**The density of states near the Fermi level, formation energy and mean nearest-neighbour distance of crystals of three elements from calculation**

Calculations with SIESTA at the AM05 level supply the density of states near the Fermi level, formation energy and mean nearest-neighbour distance of the 16 crystals of three elements assembled in the table.

| crystal | structure | DOS within 0.2 eV of the Fermi level (states/eV per atom) | formation energy (eV/atom) | mean nearest-neighbour distance (Å) |
|---|---|---|---|---|
| RbLi4La | P6/mmm | 0.829 | 0.2031 | 3.28 |
| HfWO4 | P4/mmm | 0.708 | -2.4761 | 2.14 |
| YZnSn | Ima2 | 0.574 | -0.4888 | 2.76 |
| CuAuO2 | R-3m | 0.478 | 0.0588 | 1.90 |
| HfWSi | I4mm | 0.450 | -0.2858 | 2.69 |
| LaGa3Pt | I4mm | 0.447 | -0.8279 | 2.63 |
| ZrHf3N2 | Amm2 | 0.433 | -1.4604 | 2.22 |
| InNi2Sb | Pmn2_1 | 0.431 | -0.0925 | 2.58 |
| VAlGe | Fdd2 | 0.424 | -0.2941 | 2.56 |
| Ti2WSi2 | P4/mbm | 0.404 | -0.7667 | 2.46 |
| SrGa3Pt | I4mm | 0.403 | -0.6810 | 2.66 |
| WSiC2 | P6_3mc | 0.355 | 0.3315 | 1.93 |
| LiInS | P4/mmm | 0.329 | -0.5737 | 2.55 |
| MnCrP8 | C2 | 0.322 | -0.3609 | 2.22 |
| Na6SeC | P-6m2 | 0.221 | 0.1520 | 2.68 |
| InAuPd2 | P4/mmm | 0.182 | -0.4506 | 2.82 |

Of the crystals in the table, WSiC2 has the highest formation energy, at 0.3315 eV/atom, while HfWO4 has the lowest, at -2.4761 eV/atom. Knowing the formation energy of a crystal in this set says little about its mean nearest-neighbour distance, since the two vary without any evident pattern.